### Crystals of space group P4/mmm: computed formation energy, maximum zone-centre phonon frequency without LO shift and minimum optical phonon frequency

We calculated the formation energy, maximum zone-centre phonon frequency without LO shift and minimum optical phonon frequency of 8 crystals of space group P4/mmm. The method was MACE-MPA-0, and the program was MACE. The results are in the table.

| crystal | formation energy (eV/atom) | max. phonon at Γ, no LO shift (cm⁻¹) | min. optical phonon at Γ (cm⁻¹) |
|---|---|---|---|
| HfTaB2 | -0.5571 | 554 | 111.5 |
| Rb2ScTa2O8 | -2.5027 | 841 | -298.8 |
| Co2AgMo | 0.4592 | 227 | -33.0 |
| KAlSn2O6 | -1.4704 | 810 | -350.8 |
| BaSc2SnO6 | -2.5160 | 667 | -182.0 |
| HfAlCo2 | -0.5121 | 327 | 91.8 |
| HfCd2SnO6 | -1.8506 | 779 | -174.2 |
| LaNbPb2O6 | -2.0490 | 745 | -314.9 |

Co2AgMo had the highest formation energy in the table, 0.4592 eV/atom. BaSc2SnO6 had the lowest, -2.5160 eV/atom. We saw a tendency in the table. Where the formation energy was higher, the maximum zone-centre phonon frequency without LO shift was mostly lower. KAlSn2O6 went against this. Its formation energy was higher than that of BaSc2SnO6 (-1.4704 eV/atom against -2.5160 eV/atom). Yet its maximum zone-centre phonon frequency without LO shift was higher: 810 cm⁻¹ against 667 cm⁻¹. We read the negative entries in the table as imaginary frequencies. Where they appeared, the structure was not stable in this form.